Computed volume per atom, minimum optical phonon frequency and band gap of selected crystals that contain oxygen

Each row of the table is one of 12 crystals that contain oxygen. The columns give the volume per atom, minimum optical phonon frequency and band gap. All entries were obtained with PBEsol+U in the unnamed plane-wave code.

```
crystal    structure  volume per atom (Å³)  min. optical phonon at Γ (cm⁻¹)  band gap (eV)
SnO2          rutile                12.177                           103.47            0.9
SnO2        P4_2/mnm                12.176                           103.40            0.9
GeO2        P4_2/mnm                 9.425                           148.58            1.6
GeO2          rutile                 9.425                           148.54            1.6
Ba2ZrSnO6     P4/mmm                14.310                            83.47            2.4
HfTiPb2O6       P4mm                13.393                            36.14            2.4
Sr2TiGeO6      Fm-3m                11.391                           -27.61            3.0
KLaZr2O6      P4/mmm                13.897                           -79.73            3.0
BaCaZr2O6      Fm-3m                14.203                          -194.44            3.2
BaCaHf2O6      Fm-3m                13.963                          -188.16            3.6
LiScO2          R-3m                12.326                          -131.19            3.8
SiO2        P4_2/mnm                 7.854                           215.87            5.4
```

Sorted by minimum optical phonon frequency, the table starts with BaCaZr2O6 at -194.44 cm⁻¹. It ends with SiO2 at 215.87 cm⁻¹. The table shows a tendency. A larger volume per atom usually comes with a lower minimum optical phonon frequency. An exception appears with Ba2ZrSnO6 and LiScO2. With 14.310 Å³, Ba2ZrSnO6 has the larger volume per atom, while LiScO2 has 12.326 Å³. The minimum optical phonon frequency of Ba2ZrSnO6, 83.47 cm⁻¹, is higher than the -131.19 cm⁻¹ of LiScO2. Taken together, the 3 crystals that contain barium average -99.71 cm⁻¹ in minimum optical phonon frequency. The remaining crystals average 57.50 cm⁻¹. Down the group, the minimum optical phonon frequency falls steadily: SiO2 215.87 cm⁻¹, GeO2 (P4_2/mnm) 148.58 cm⁻¹, SnO2 (P4_2/mnm) 103.40 cm⁻¹. A similar volume per atom does not imply a similar minimum optical phonon frequency. SnO2 (P4_2/mnm) has 12.176 Å³ and LiScO2 has 12.326 Å³. The minimum optical phonon frequencies are 103.40 cm⁻¹ and -131.19 cm⁻¹. Negative entries in the phonon table stand for imaginary frequencies. An imaginary frequency means that the structure is not stable in this form.